Change in volume per atom, distance to the site's neighbours and maximum gap near the Fermi level of point defects in crystals that contain magnesium from calculation

The following table gives the change in volume per atom, distance to the site's neighbours and maximum gap near the Fermi level for 16 point defects in crystals that contain magnesium. These values come from PBE calculations carried out in VASP.

| crystal | crystal structure | defect | change in volume (%) | mean distance to neighbours (Å) | max. gap near the Fermi level (eV) |
|---|---|---|---|---|---|
| Mg2PBr | Cm | 11.1% Se, −3% biaxial strain in the (11-20) plane | 0.684 | 2.598 | 0.4 |
| MgPb2SeS2 | Immm | Al-doped, cell of 30 atoms | -0.857 | 2.587 | 0.2 |
| MgGeP2 | I-42d | Ga-doped, cell of 32 atoms | -0.513 | 2.429 | 1.0 |
| MgGeN2 | R-3m | Sb-doped, cell of 28 atoms | 6.200 | 2.311 | 1.1 |
| Mg4ZnO5 | C2/m | F-doped, cell of 30 atoms | 2.964 | 2.271 | 2.8 |
| Mg2Zr3O8 | P6_3mc | Bi-doped, cell of 26 atoms | 1.951 | 2.250 | 2.4 |
| MgZnO2 | R-3m | In-doped, cell of 28 atoms | 4.337 | 2.236 | 2.0 |
| Mg4TiN4 | P-43m | 12.5% C | 2.124 | 2.210 | 1.2 |
| Mg5Zn2O7 | C2/m | 10% Cu | 0.348 | 2.166 | 1.4 |
| MgZnCdO3 | P-3m1 | 12.5% Ga | -0.494 | 2.099 | 0.5 |
| MgZnSn2O6 | R3 | Sb-doped, cell of 40 atoms | 0.989 | 2.067 | 1.6 |
| Mg2SiO4 | spinel | Sn-doped, cell of 56 atoms | 2.614 | 1.973 | 3.7 |
| Mg2Zn3O5 | Cm | Ga-doped, cell of 30 atoms | 0.885 | 1.913 | 1.4 |
| MgZn2O3 | Imm2 | Al-doped, cell of 30 atoms | -0.138 | 1.812 | 1.5 |
| MgZn4O5 | Cm | Al-doped, cell of 30 atoms | -0.175 | 1.811 | 1.1 |
| MgAs2H4O8 | P-1 | Si-doped, cell of 30 atoms | 2.448 | 1.639 | 3.5 |

The change in volume per atom spans from -0.857 % for Al-doped MgPb2SeS2 to 6.200 % for Sb-doped MgGeN2. A larger maximum gap near the Fermi level is, in most cases, accompanied by a larger change in volume per atom. Compared with Sb-doped MgGeN2, Bi-doped Mg2Zr3O8 has a larger maximum gap near the Fermi level (2.4 eV against 1.1 eV) but a smaller change in volume per atom (1.951 % against 6.200 %), contrary to the trend. A further exception involves Al-doped MgZn2O3 and Mg4TiN4 with 12.5% C: Al-doped MgZn2O3 has the larger maximum gap near the Fermi level (1.5 eV against 1.2 eV for Mg4TiN4 with 12.5% C), while its change in volume per atom (-0.138 %) is smaller than that of Mg4TiN4 with 12.5% C (2.124 %).